Below are the elastic constant C33, elastic constant C13 and formation energy for 6 crystals of space group P-3m1 that contain bismuth. All values were calculated with r2SCAN using VASP 6.6.1.

```
crystal   C33 (GPa)  C13 (GPa)  formation energy (eV/atom)
YBiO3         169.5     102.27                       -2.53
SrCd2Bi2       58.1      21.55                       -0.50
Mg2CdBi2       67.6      25.57                       -0.15
BaMg2Bi2       65.9      19.61                       -0.80
SrMg2Bi2       65.3      19.01                       -0.76
Bi2O3         148.7      98.72                       -1.22
```

A higher elastic constant C33 mostly goes with a lower formation energy in this table. Compare Mg2CdBi2 with SrMg2Bi2. The elastic constant C33 of Mg2CdBi2 is higher (67.6 GPa against 65.3 GPa), while its formation energy is higher (-0.15 eV/atom against -0.76 eV/atom). For the 3 crystals that contain magnesium, the formation energy averages -0.57 eV/atom. The other crystals average -1.42 eV/atom.